## Calculated shear modulus, longitudinal speed of sound, density and transverse speed of sound of crystals that contain boron

For 12 crystals that contain boron, the shear modulus, longitudinal speed of sound, density and transverse speed of sound below were computed with PET-OMAD-S using UPET.

| crystal | shear modulus (GPa) | longitudinal speed of sound (km/s) | density (g/cm³) | transverse speed of sound (km/s) |
|---|---|---|---|---|
| ScZr2B6 (R-3m) | 201 | 9.42 | 5.40 | 6.1 |
| Zr2TiB6 (R-3m) | 212 | 9.47 | 5.70 | 6.1 |
| InBP2 (R3m) | 44 | 5.78 | 4.39 | 3.2 |
| TiMo2B6 (R-3m) | 175 | 8.56 | 6.58 | 5.2 |
| MgHf2B6 (R-3m) | 188 | 7.32 | 8.52 | 4.7 |
| TiB12C2 (R-3m) | 161 | 12.04 | 2.92 | 7.4 |
| GaBAs2 (P3m1) | 53 | 5.47 | 5.34 | 3.2 |
| Ga3BAs4 (P-43m) | 42 | 4.95 | 5.36 | 2.8 |
| B2SbAs (P-4m2) | 83 | 6.24 | 5.79 | 3.8 |
| Zr2AlB6 (R-3m) | 177 | 9.22 | 5.24 | 5.8 |
| Ga3InB2P6 (P-4m2) | 54 | 6.39 | 4.17 | 3.6 |
| Al2GaB5N8 (Pm) | 172 | 11.32 | 3.92 | 6.6 |

Where the longitudinal speed of sound is higher, the transverse speed of sound tends to be higher too. The trend fails for Ga3InB2P6 against B2SbAs. With the higher longitudinal speed of sound (6.39 km/s against 6.24 km/s), Ga3InB2P6 has the lower transverse speed of sound (3.6 km/s against 3.8 km/s). For the 3 crystals that contain arsenic, the longitudinal speed of sound averages 5.55 km/s. For the others it averages 8.84 km/s. Of all entries, TiB12C2 has the highest longitudinal speed of sound, at 12.04 km/s, while Ga3BAs4 has the lowest, at 4.95 km/s.